## Band gap and effective hole mass computed for crystals that contain lead

Calculated quantities: band gap and effective hole mass. Set: 6 crystals that contain lead. Method: PBEsol. Program: GPAW 26.7.0. Mean atomic mass is listed for reference. It is determined by the formula and not by the calculations. With PBEsol, calculated band gaps usually fall below the measured values.

```
crystal        structure  band gap (eV)  mean atomic mass (u)  hole mass (mₑ)
SrMo2PbO8            I-4          2.894                  51.2             2.0
Cd3PbF8            Pm-3m          2.792                  58.0             1.8
K2Hg3Pb2S8            C2          0.806                  90.1             0.9
Cs2SnPbBr3Cl3       Pmmm          0.801                  93.8             0.1
Cs4Sn3PbCl12       Im-3m          0.794                  76.0             0.1
GePb2Te3            P3m1          0.380                 145.0             0.2
```

In general, where the mean atomic mass is higher, the band gap is smaller. K2Hg3Pb2S8 and Cs4Sn3PbCl12 deviate from this tendency. K2Hg3Pb2S8 has the higher mean atomic mass of the two (90.1 u against 76.0 u), yet its band gap is larger than that of Cs4Sn3PbCl12 (0.806 eV against 0.794 eV). Of all entries, SrMo2PbO8 has the largest band gap, 2.894 eV, and GePb2Te3 the smallest, 0.380 eV.